Crystals of four elements: calculated formation energy, volume per atom and density

We calculate the formation energy, volume per atom and density of 10 crystals of four elements with r2SCAN in GPAW 26.7.0, and the table below gives the results. The column of mean atomic masses needs no calculation, since the formula fixes it.

| crystal | structure | formation energy (eV/atom) | volume per atom (Å³) | mean atomic mass (u) | density (g/cm³) |
|---|---|---|---|---|---|
| Hg3PtTeSe3 | P4/mmm | -0.0398 | 23.215 | 145.2 | 10.38 |
| Al2BSbAs2 | I-4m2 | -0.0514 | 21.657 | 56.1 | 4.30 |
| TiAl3Co3W | R-3m | -0.1659 | 13.511 | 61.2 | 7.52 |
| Ge2Sn2TeSe3 | P4/mmm | -0.1862 | 25.881 | 93.4 | 5.99 |
| V3Au2TeS6 | P-62m | -0.7924 | 17.538 | 72.2 | 6.84 |
| ScAgTeS | Pmm2 | -1.0739 | 23.407 | 78.1 | 5.54 |
| Cs2PdI2Br4 | I4/mmm | -1.2556 | 36.799 | 105.1 | 4.74 |
| BaZrPI | R3m | -1.2782 | 29.654 | 96.6 | 5.41 |
| BaSrPb2O6 | P4mm | -1.8681 | 15.457 | 73.5 | 7.90 |
| BaHfSO2 | P4/mmm | -2.9756 | 18.174 | 76.0 | 6.94 |

TiAl3Co3W gives the smallest volume per atom we find in this table, 13.511 Å³, while Cs2PdI2Br4 gives the largest volume per atom, 36.799 Å³. The volume per atom tends to rise with the mean atomic mass: where the mean atomic mass is higher, the volume per atom is mostly larger too. BaSrPb2O6 and Al2BSbAs2 go against this tendency. The mean atomic mass of BaSrPb2O6 is higher (73.5 u against 56.1 u), yet its volume per atom is smaller (15.457 Å³ against 21.657 Å³).